Surface energy, ionisation energy and minimum direct gap in a set of films that contain magnesium

For 17 films that contain magnesium, the surface energy, ionisation energy and minimum direct gap given below were calculated with PBE using GPAW 26.7.0.

| crystal | crystal structure | film | surface energy (J/m²) | ionisation energy (eV) | minimum direct gap (eV) |
|---|---|---|---|---|---|
| MgSnN2(11-20) | P3m1 | 6.9 Å | 1.251 | 5.2 | 0.43 |
| MgC2(001) | I4/mmm | 8.4 Å | 1.016 | 6.8 | 2.76 |
| LiMgH3(11-20) | R3c | 9.9 Å | 0.589 | 5.4 | 3.29 |
| MgCd2SeS2(11-20) | P3m1 | 6.3 Å | 0.407 | 6.0 | 2.01 |
| MgBe2Pb2S5(100) | C2/m | 12.9 Å | 0.079 | 5.4 | 1.52 |
| Mg2PBr(11-20) | R3m | 16.9 Å | 0.346 | 5.0 | 0.86 |
| MgZn2HgO4(11-20) | P3m1 | 8.4 Å | 0.650 | 5.7 | 0.80 |
| MgCdTe2(11-20) | P3m1 | 7.0 Å | 0.248 | 5.6 | 2.11 |
| Mg3Br4F2(100) | I4/mmm | 7.8 Å | 0.069 | 7.3 | 3.88 |
| MgSe(110) | zinc blende | 8.4 Å | 0.436 | 6.2 | 2.80 |
| CsMgCl3(11-20) | P6_3/mmc | 7.5 Å | 0.134 | 6.8 | 4.75 |
| Mg3ZnO4(110) | P4/mmm | 8.5 Å | 0.794 | 4.9 | 2.72 |
| MgNb2O6(100) | P-42_1m | 7.1 Å | 0.814 | 7.8 | 2.94 |
| MgSiN2(11-20) | P3m1 | 6.2 Å | 0.926 | 5.0 | 1.86 |
| MgHfN2(110) | I-42d | 5.1 Å | 1.734 | 3.9 | 1.19 |
| Mg2SeS(11-20) | P3m1 | 10.4 Å | 0.454 | 6.3 | 3.03 |
| BaMgC2O6(11-20) | R-3m | 7.6 Å | 0.736 | 6.4 | 3.80 |

Crystals with a higher ionisation energy mostly have a larger minimum direct gap as well. The tendency does not hold for MgZn2HgO4(11-20) and Mg3ZnO4(110). Although MgZn2HgO4(11-20) has the higher ionisation energy, 5.7 eV compared with 4.9 eV, its minimum direct gap of 0.80 eV is smaller than the 2.72 eV of Mg3ZnO4(110). Among these crystals, MgHfN2(110) has the lowest ionisation energy, 3.9 eV, while that of MgNb2O6(100) is highest, 7.8 eV.